Elastic constant C12, elastic constant C44 and density for a set of crystals of two elements

Below are 14 crystals of two elements with their elastic constant C12, elastic constant C44 and density. The values come from calculations with rigid-ion Morse, run in LAMMPS.

| crystal | C12 (GPa) | C44 (GPa) | density (g/cm³) |
|---|---|---|---|
| ZrO2 (P4_2/mnm) | 248.17 | 119.23 | 5.3 |
| Al2O3 (R-3) | 218.12 | 95.60 | 3.9 |
| GeO2 (P4_2/mnm) | 183.95 | 168.87 | 6.2 |
| TiO2 (P4_2/mnm) | 160.38 | 134.83 | 4.2 |
| Sc2O3 (R-3) | 133.21 | 75.03 | 3.7 |
| ZnO (rock salt) | 123.59 | 123.57 | 7.5 |
| NiO (R-3m) | 116.14 | 115.23 | 6.7 |
| MgO (P6_3mc) | 115.56 | 29.20 | 2.8 |
| MgO (zinc blende) | 114.24 | 57.88 | 2.8 |
| GeO2 (Fd-3m) | 105.26 | 51.42 | 2.8 |
| MgO (rock salt) | 105.14 | 105.12 | 3.5 |
| MgO (P4_2/mnm) | 100.72 | 30.74 | 2.7 |
| SrO (rock salt) | 28.42 | 28.41 | 5.1 |
| SiO2 (P3_221) | 8.89 | 49.43 | 2.6 |

The largest value of the density is 7.5 g/cm³, for ZnO. The smallest is 2.6 g/cm³, for SiO2. Crystals with a higher elastic constant C44 mostly have a higher density.

Compare MgO (zinc blende) and SrO. MgO (zinc blende) has a higher elastic constant C44, 57.88 GPa against 28.41 GPa. Yet its density is lower, 2.8 g/cm³ against 5.1 g/cm³. Mean density of the 4 crystals that contain magnesium: 3.0 g/cm³. Mean density of the others: 4.8 g/cm³.